## Calculated maximum zone-centre phonon frequency without LO shift, Young's modulus and mean nearest-neighbour distance for crystals of two elements

Calculations with MACE-MPA-0 in MACE 0.3.16 supplied the maximum zone-centre phonon frequency without LO shift, Young's modulus and mean nearest-neighbour distance shown for the 12 crystals of two elements in this table.

```
crystal	max. phonon at Γ, no LO shift (cm⁻¹)	Young's modulus (GPa)	mean nearest-neighbour distance (Å)
Ru7Si4 (P-6m2)	409.03	142.3	2.4171
Sn3N4 (Fd-3m)	646.24	203.3	2.1264
Al2Co (I4/mmm)	436.71	161.5	2.4972
Ta2S5 (I4/mmm)	501.23	46.2	2.3305
PtRu3 (Cu3Au type)	152.11	473.4	2.7190
LiZn7 (P-6m2)	327.72	47.9	2.7286
Ni3Ag (Cmmm)	266.04	176.9	2.6089
PbSe (rock salt)	40.97	56.5	3.1147
CuRu (C2/m)	195.64	194.5	2.5127
Ti5Ni3 (P4/mmm)	288.49	103.7	2.6158
PdTe2 (Pa-3)	135.68	60.1	2.7708
V7Mn (I4/mmm)	299.81	160.4	2.5501
```

The maximum zone-centre phonon frequency without LO shift ranges from 40.97 cm⁻¹ for PbSe to 646.24 cm⁻¹ for Sn3N4. As a rule, though with exceptions, a crystal whose mean nearest-neighbour distance is larger has a lower maximum zone-centre phonon frequency without LO shift. Not every pair follows it, however. For LiZn7 the mean nearest-neighbour distance is 2.7286 Å and for CuRu it is 2.5127 Å, so LiZn7 has the larger mean nearest-neighbour distance, but its maximum zone-centre phonon frequency without LO shift of 327.72 cm⁻¹ is higher than the 195.64 cm⁻¹ found for CuRu.